The table below lists density of states near the Fermi level, mean nearest-neighbour distance and formation energy for 9 crystals of space group P-3m1, calculated with PBE in VASP.

| crystal | DOS within 0.2 eV of the Fermi level (states/eV per atom) | mean nearest-neighbour distance (Å) | formation energy (eV/atom) |
|---|---|---|---|
| GePb2 | 0.2 | 2.789 | 0.267 |
| In3Pd2 | 0.3 | 2.786 | -0.458 |
| Al3CuPt | 0.2 | 2.489 | -0.616 |
| Co2NiSi3 | 0.5 | 2.400 | -0.377 |
| VCo2Si6 | 0.4 | 2.318 | -0.331 |
| Zr2CN | 0.3 | 2.306 | -1.363 |
| Zr2TiN3 | 0.4 | 2.229 | -1.715 |
| Nb2CrWN4 | 0.4 | 2.165 | -0.709 |
| Ti2CrWN4 | 0.4 | 2.123 | -0.914 |

Mean nearest-neighbour distance generally follows formation energy: crystals whose formation energy is higher mostly have a larger mean nearest-neighbour distance. Compare VCo2Si6 and In3Pd2: VCo2Si6 has the higher formation energy (-0.331 eV/atom, -0.458 eV/atom), yet its mean nearest-neighbour distance of 2.318 Å is smaller than that of In3Pd2, 2.786 Å. At the top of the mean nearest-neighbour distance range is GePb2 with 2.789 Å. At the bottom is Ti2CrWN4 with 2.123 Å.